**The formation energy and lattice parameter a of crystals of space group Imm2 that contain sulfur from calculation**

Collected below are the formation energy and lattice parameter a of 7 crystals of space group Imm2 that contain sulfur, obtained from PET-OMAD-S+D3(BJ) calculations carried out with UPET. Only the mean atomic mass is independent of the calculations. It is obtained from the formula of each crystal.

| crystal | formation energy (eV/atom) | mean atomic mass (u) | a (Å) |
|---|---|---|---|
| Zn3SeS2 | −0.779 | 57 | 3.815 |
| Zn5TeSeS3 | −0.677 | 63 | 3.896 |
| Zn3Se2S | −0.689 | 64 | 3.878 |
| Zn5Te2Se2S | −0.509 | 77 | 4.034 |
| ZnCdHgS3 | −0.576 | 79 | 3.950 |
| Cd3Se2S | −0.539 | 88 | 4.196 |
| Cd3Te2S | −0.386 | 104 | 4.371 |

A larger lattice parameter a generally goes along with a higher formation energy in this table. The tendency is not without exceptions. Thus Cd3Se2S has a larger lattice parameter a than Zn5Te2Se2S (4.196 Å against 4.034 Å), yet its formation energy is lower: −0.539 eV/atom compared with −0.509 eV/atom. The lattice parameter a ranges from 3.815 Å for Zn3SeS2 to 4.371 Å for Cd3Te2S.